Given below are Poisson's ratio and volume per atom of 12 elemental crystals, as calculated with r2SCAN+D3(BJ) using GPAW.

| crystal | Poisson's ratio | volume per atom (Å³) |
|---|---|---|
| Sr (fcc) | 0.3022 | 55.298 |
| Ca (fcc) | 0.2764 | 42.157 |
| Na (bcc) | 0.3345 | 36.239 |
| Te (P3_121) | 0.2162 | 33.806 |
| Tl (hcp) | 0.4330 | 29.110 |
| Se (R-3) | 0.2303 | 26.890 |
| Se (P3_121) | 0.2630 | 26.612 |
| Mg (bcc) | 0.3543 | 21.948 |
| As (R-3m) | 0.2065 | 21.583 |
| Cd (hcp) | 0.3100 | 20.927 |
| Li (bcc) | 0.3608 | 20.220 |
| Li (fcc) | 0.3231 | 20.135 |

In this table, the Poisson's ratio does not follow the volume per atom in any clear way. The Poisson's ratio ranges from 0.2065 for As to 0.4330 for Tl. The volume per atom of Mg (21.948 Å³) is close to that of As (21.583 Å³). Their Poisson's ratio, however, is 0.3543 and 0.2065 respectively.